### The elastic constant C13, shear modulus, transverse speed of sound and Poisson's ratio of crystals that contain gallium

I ran PBEsol calculations in the unnamed code for 9 crystals that contain gallium, and the table gives the elastic constant C13, shear modulus, transverse speed of sound and Poisson's ratio that came out of them.

```
crystal      structure  C13 (GPa)  shear modulus (GPa)  transverse speed of sound (km/s)  Poisson's ratio
ScGaO3            R-3c      93.86                 70.6                             3.872            0.304
AlGa2P3          I-4m2      62.28                 50.3                             3.766            0.254
GaInO3        P6_3/mmc     133.41                 76.4                             3.380            0.320
Ga5AsP3N           R3m      45.44                 46.3                             3.144            0.276
Ga3SbAsP          P3m1      32.09                 38.8                             2.755            0.252
BaMgGa3          I-4m2      32.12                 33.1                             2.486            0.218
LiGa3As2Se2      P-4m2      34.36                 25.8                             2.323            0.281
Ga2InSb3         I-4m2      35.97                 25.9                             2.145            0.272
GaIn2Sb3         I-4m2      34.76                 22.9                             2.012            0.283
```

As a tendency, the shear modulus and the transverse speed of sound rise together in this table. Compare GaInO3 with ScGaO3. Although GaInO3 has the higher shear modulus, 76.4 GPa against 70.6 GPa, its transverse speed of sound of 3.380 km/s is lower than that of ScGaO3, 3.872 km/s. The highest shear modulus in the table belongs to GaInO3, at 76.4 GPa, and the lowest to GaIn2Sb3, at 22.9 GPa.